Here we compare lattice parameter a and net spin moment per atom for 6 crystals of space group P3m1. The values come from calculations with rev-vdW-DF2, run in VASP 6.6.1. Unlike the other values, the mean atomic mass is not computed. It is read off the formula.

| crystal | a (Å) | mean atomic mass (u) | net moment per atom (μB) |
|---|---|---|---|
| VSi2SnC2 | 3.0851 | 41.6 | 0.23 |
| Mn2PCl | 3.8389 | 44.1 | 0.06 |
| Fe2PBr | 3.5550 | 55.6 | 0.01 |
| V4Te7Se | 3.5560 | 98.0 | 0.29 |
| Re3WTe5Se3 | 3.5147 | 134.8 | 0.04 |
| Re4Te7Se | 3.6312 | 143.1 | 0.08 |

No clear link between net spin moment per atom and mean atomic mass appears here. The largest net spin moment per atom belongs to V4Te7Se (0.29 μB). The smallest net spin moment per atom belongs to Fe2PBr (0.01 μB).